SIESTA calculations with PBE provided the density, mean nearest-neighbour distance and density of states near the Fermi level of the 11 crystals of space group P-62m in the table. The mean atomic mass is not a result of the calculations. It follows from the chemical formula.

```
crystal    density (g/cm³)  mean atomic mass (u)  mean nearest-neighbour distance (Å)  DOS within 0.2 eV of the Fermi level (states/eV per atom)
Ta6Si2B               13.7                 128.1                                 2.56                                                      1.015
LaInPt                10.1                 149.6                                 2.98                                                      0.717
LaInAu                 9.6                 150.2                                 3.04                                                      0.519
Zr3Cu4Ge2              7.7                  74.8                                 2.57                                                      0.376
NbN                    7.6                  53.5                                 2.09                                                      0.152
ZrAlNi                 6.1                  59.0                                 2.58                                                      0.550
VN                     5.7                  32.5                                 1.94                                                      0.291
LiLaNi                 5.5                  68.2                                 2.79                                                      0.624
Sc3Te3N                5.0                  76.0                                 2.45                                                      0.076
Ti6Si2B                4.4                  39.4                                 2.51                                                      0.654
Ti3P2S3                3.7                  37.7                                 2.45                                                      0.277
```

The mean nearest-neighbour distance is largest for LaInAu, at 3.04 Å, and smallest for VN, at 1.94 Å. In general, the mean nearest-neighbour distance is larger where the mean atomic mass is higher. Contrary to this tendency, the mean nearest-neighbour distance of Ta6Si2B (2.56 Å) is smaller than that of LiLaNi (2.79 Å), even though the mean atomic mass of Ta6Si2B (128.1 u) is higher than that of LiLaNi (68.2 u).